Calculated values for crystals of space group P4/mmm that contain nitrogen, volume per atom and density

The following table gives calculated volume per atom and density for 7 crystals of space group P4/mmm that contain nitrogen. The calculations used PBE and were carried out in the unnamed code. The mean atomic mass is listed for reference only. It is taken from the formula and was not calculated.

```
crystal   mean atomic mass (u)  volume per atom (Å³)  density (g/cm³)
Ga2AsN                      57                 15.18              6.2
La2AsN                      92                 24.74              6.2
Ga3Bi2N3                    84                 30.07              4.6
AlGaN                       37                 18.50              3.3
TiB2N3                      19                 11.07              2.8
BSi2N                       20                 12.10              2.8
Mg3ZrN                      36                 21.62              2.7
```

In most rows, a higher mean atomic mass is paired with a higher density. Treat this as a tendency, not a rule. Mg3ZrN and TiB2N3 go against this tendency. The mean atomic mass of Mg3ZrN (36 u) is higher than that of TiB2N3 (19 u), yet its density (2.7 g/cm³) is lower than the density of TiB2N3 (2.8 g/cm³).